A table of crystals that contain arsenic with minimum optical phonon frequency, maximum zone-centre phonon frequency without LO shift, bulk modulus and volume per atom

Here are 13 crystals that contain arsenic. We calculated their minimum optical phonon frequency, maximum zone-centre phonon frequency without LO shift, bulk modulus and volume per atom with PBEsol, using VASP 6.6.1.

| crystal | structure | min. optical phonon at Γ (cm⁻¹) | max. phonon at Γ, no LO shift (cm⁻¹) | bulk modulus (GPa) | volume per atom (Å³) |
|---|---|---|---|---|---|
| InAsO3 | R3m | 112.50 | 737.54 | 83 | 15.60 |
| Al4AsN3 | P-43m | 190.52 | 578.12 | 147 | 13.03 |
| In4AsP2N | R3m | 35.84 | 498.42 | 71 | 23.43 |
| Al3In2As5 | Imm2 | 45.15 | 350.02 | 65 | 24.88 |
| Ga2In3As2P3 | Imm2 | 41.81 | 338.18 | 67 | 24.22 |
| GaIn4As4P | I-4m2 | 40.20 | 306.42 | 60 | 26.51 |
| In4As3P | Amm2 | 42.15 | 294.40 | 58 | 27.53 |
| GaBAs2 | R-3m | 58.96 | 272.86 | 86 | 15.45 |
| Ga2In2SbAs3 | Cm | 32.77 | 245.95 | 56 | 26.77 |
| ScPdAs | half-Heusler | 182.63 | 235.16 | 121 | 18.51 |
| CdSnAs2 | I-42d | 38.97 | 222.64 | 55 | 28.02 |
| In6SbAs5 | P3m1 | 21.32 | 222.14 | 53 | 29.29 |
| Sr2AsBr | R-3m | 66.94 | 157.51 | 30 | 32.06 |

The bulk modulus and the volume per atom mostly pull in opposite directions. The crystals with the higher bulk modulus tend to have the smaller volume per atom. The trend isn't perfect. Compare In4As3P with Ga2In2SbAs3. Bulk modulus: 58 GPa and 56 GPa. Volume per atom: 27.53 Å³ and 26.77 Å³. So In4As3P has the higher bulk modulus, but its volume per atom is larger.